Densities of states near the Fermi level for crystals of space group C2/m, as calculated

Calculations with optB88-vdW in VASP 6.6.1 give the densities of states near the Fermi level for the 7 crystals of space group C2/m in the table below. The atomic positions and cell shapes come from an earlier relaxation with PBE+D3(BJ). We include the mean atomic mass for reference. It comes from the chemical formula, not from the calculations.

| crystal | DOS within 0.2 eV of the Fermi level (states/eV per atom) | mean atomic mass (u) |
|---|---|---|
| VPtTe4 | 0.55 | 126 |
| HfTaSe4 | 0.36 | 113 |
| PtSnSe4 | 0.13 | 105 |
| VPtSe4 | 0.41 | 94 |
| PtSnSe2S2 | 0.06 | 89 |
| VPtS4 | 0.36 | 62 |
| HfVS4 | 0.49 | 60 |

Of all the crystals in the table, VPtTe4 has the highest density of states near the Fermi level, 0.55 states/eV per atom, and PtSnSe2S2 the lowest, 0.06 states/eV per atom. Knowing the mean atomic mass of a crystal in this table tells us little about its density of states near the Fermi level.